The table below lists the surface energy, band gap and density of states near the Fermi level of 11 films that contain zinc, all calculated with PBEsol in Quantum ESPRESSO.

```
crystal          crystal structure    film  surface energy (J/m²)  band gap (eV)  DOS within 0.2 eV of the Fermi level (states/eV per atom)
ZnCuO2(11-20)                 P3m1   9.6 Å                    0.9           0.00                                                       0.70
Zr2ZnPt(110)                  P4mm   9.5 Å                    1.6           0.00                                                       0.69
Zr2ZnAl2Ni(010)               C2/m   7.6 Å                    1.9           0.00                                                       0.90
LaZnPd2(10-10)            P6_3/mmc   7.6 Å                    1.6           0.00                                                       0.57
LaZn2(110)                    Imma   7.9 Å                    1.2           0.00                                                       0.76
MnZnO2(11-20)                P-6m2   5.3 Å                    0.9           0.00                                                       0.18
CaZn2Ge2(100)               P4/nmm   4.2 Å                    0.8           0.00                                                       0.39
ZnIrRuSn(110)                 P4mm   8.8 Å                    1.6           0.00                                                       0.83
ZnAl2(001)                    Immm   8.5 Å                    1.1           0.00                                                       0.36
ZnCoRuGe(110)                F-43m   4.1 Å                    1.9           0.00                                                       1.73
ZnBeHg2(001)                  P2_1  12.6 Å                    0.4           0.00                                                       0.33
```

The density of states near the Fermi level is 0.70 states/eV per atom for ZnCuO2(11-20) and 0.69 states/eV per atom for Zr2ZnPt(110), nearly the same. The surface energy, however, is 0.9 J/m² for the first and 1.6 J/m² for the second. Crystals with a higher density of states near the Fermi level mostly have a higher surface energy as well. Not every pair follows this. Although ZnCuO2(11-20) has a higher density of states near the Fermi level than LaZnPd2(10-10) (0.70 states/eV per atom against 0.57 states/eV per atom), its surface energy is lower (0.9 J/m² against 1.6 J/m²).